**Calculated mean nearest-neighbour distance, density of states near the Fermi level, formation energy and density of crystals that contain boron**

The following table contains calculated mean nearest-neighbour distance, density of states near the Fermi level, formation energy and density for 16 crystals that contain boron. All calculations used LDA and were run in GPAW.

| crystal | mean nearest-neighbour distance (Å) | DOS within 0.2 eV of the Fermi level (states/eV per atom) | formation energy (eV/atom) | density (g/cm³) |
|---|---|---|---|---|
| CrB4 (Pnnm) | 1.773 | 0.08 | −0.3525 | 4.5 |
| LaB2C2 (P4/mbm) | 1.776 | 0.19 | −0.4744 | 5.5 |
| VBC (P-6m2) | 1.827 | 0.64 | −0.2107 | 5.6 |
| LaB6 (Pm-3m) | 1.835 | 0.13 | −0.5689 | 4.9 |
| InBSbN (R3m) | 1.869 | 0.12 | −0.0072 | 6.6 |
| TiBPN (P-6m2) | 1.880 | 0.25 | −0.7108 | 3.7 |
| BS (wurtzite) | 1.883 | 0.32 | 0.2850 | 3.2 |
| MnRh3B2C2 (P-6m2) | 1.964 | 0.29 | 0.0994 | 9.1 |
| ZrNbB4 (P6/mmm) | 2.011 | 0.22 | −0.9579 | 6.7 |
| ZrB2 (P6/mmm) | 2.040 | 0.10 | −1.1017 | 6.4 |
| MnFe3B2 (Fmm2) | 2.080 | 1.04 | −0.4230 | 8.2 |
| Ta3B2 (P4/mbm) | 2.210 | 0.26 | −0.7129 | 15.5 |
| Re2B (I4/mcm) | 2.305 | 0.42 | −0.1998 | 19.0 |
| HfTiB2 (P4/mmm) | 2.307 | 0.56 | −0.3218 | 8.3 |
| GaBSb2 (P3m1) | 2.352 | 0.10 | 0.2940 | 6.1 |
| In2BSb3 (I-4m2) | 2.557 | 0.12 | 0.2758 | 6.2 |

For the crystals considered here, knowing the formation energy gives little indication of the mean nearest-neighbour distance. GaBSb2 shows the highest formation energy of all entries, 0.2940 eV/atom. At the other end of the range lies ZrB2, with −1.1017 eV/atom. Of the crystals listed, 3 contain antimony. Their formation energy averages 0.1875 eV/atom, whereas the remaining crystals average −0.4346 eV/atom.